Here we compare 10 films that contain indium in terms of their surface energy and density of states near the Fermi level. The values were computed with PBE, using VASP.

| crystal | crystal structure | film | surface energy (J/m²) | DOS within 0.2 eV of the Fermi level (states/eV per atom) |
|---|---|---|---|---|
| La2InNi2(101) | P4/mbm | 3.5 Å | 1.002 | 0.928 |
| InNiCu(11-20) | P3m1 | 4.3 Å | 0.966 | 0.793 |
| In2Ni3Sb2(010) | Cm | 6.1 Å | 0.900 | 0.611 |
| La3ScIn2(10-10) | P-3m1 | 4.8 Å | 0.879 | 1.553 |
| In4AuIr(11-20) | R-3m | 6.9 Å | 0.727 | 0.565 |
| InCuAu(001) | Cmcm | 4.5 Å | 0.716 | 0.412 |
| InAu3(100) | Pmmn | 4.8 Å | 0.562 | 0.378 |
| InAg3(111) | Cu3Au type | 12.2 Å | 0.555 | 0.367 |
| AlIn2P3(10-10) | P-3m1 | 9.9 Å | 0.485 | 0.263 |
| InSn(10-10) | NiAs type | 8.0 Å | 0.314 | 0.663 |

- In this set, no crystal exceeds La2InNi2(101) in surface energy (1.002 J/m²), and none falls below InSn(10-10) (0.314 J/m²).
- On the whole, the surface energy is higher in crystals whose density of states near the Fermi level is higher, although not in every case.
- Compare InSn(10-10) with InCuAu(001). Although InSn(10-10) has the higher density of states near the Fermi level (0.663 states/eV per atom versus 0.412 states/eV per atom), its surface energy of 0.314 J/m² is lower than that of InCuAu(001), which is 0.716 J/m².
- For the 3 crystals that contain nickel, the surface energy averages 0.956 J/m². The other crystals in the table average 0.605 J/m².